Calculated change in volume per atom, distance to the site's neighbours and density of states near the Fermi level of point defects in crystals that contain nitrogen

Calculated values of the change in volume per atom, distance to the site's neighbours and density of states near the Fermi level for 20 point defects in crystals that contain nitrogen are summarized below. The calculations used r2SCAN+rVV10 as implemented in VASP.

```
crystal,crystal structure,defect,change in volume (%),mean distance to neighbours (Å),DOS within 0.4 eV of the Fermi level (states/eV per atom)
Ba3N,P6_3/mcm,"Hf-doped, cell of 24 atoms",-4.5,1.968,0.872
Ti4ZnPbN2,P-6m2,25% O,0.1,2.112,0.598
CrWN2,Pmm2,"25% Nb, −1.6% biaxial strain in the (001) plane",0.7,2.146,0.563
MoN,Amm2,"25% W, −3% biaxial strain in the (10-10) plane",0.3,2.133,0.508
VCrWN3,P3m1,16.7% C,0.2,2.100,0.508
TaNb3N4,Fmm2,25% B,3.9,2.265,0.501
VWCN,R3m,25% O,0.8,2.274,0.492
Zr2HfTi2N5,R3m,20% S,10.4,2.601,0.437
Nb3VC2N2,P3m1,12.5% Cl,2.4,2.346,0.398
WMoN2,P6_3/mmc,12.5% Sb,2.2,2.294,0.391
W2N3,P6_3/mmc,"Nb-doped, cell of 40 atoms",0.3,2.164,0.356
ZrTaN2,P-6m2,"Hf-doped, cell of 36 atoms",-0.2,2.264,0.355
Ti3NbN4,Cmmm,25% C,1.5,2.129,0.353
Ti5C2N3,R-3m,25% B,1.1,2.196,0.329
Zr2HfCN2,P-3m1,"P-doped, cell of 24 atoms",3.5,2.448,0.289
Zr3Hf2N5,C2/m,20% C,1.8,2.266,0.266
ZrN,I4/mmm,"25% C, −0.75% biaxial strain in the (001) plane",1.1,2.279,0.265
Nb2W3C2N3,P-6m2,"P-doped, cell of 40 atoms",2.0,2.339,0.243
Zr2CN,P4/mmm,16.7% Hf,-0.9,2.326,0.237
TaNbN2,Pmm2,"Se-doped, cell of 24 atoms",5.2,2.403,0.107
```

As a rule, though not without exceptions, the crystals with the larger distances to the site's neighbours also show the larger changes in volume per atom. Zr2CN with 16.7% Hf runs against this trend. Its distance to the site's neighbours is larger than that of Ti3NbN4 with 25% C (2.326 Å against 2.129 Å), yet its change in volume per atom is smaller (−0.9 % against 1.5 %).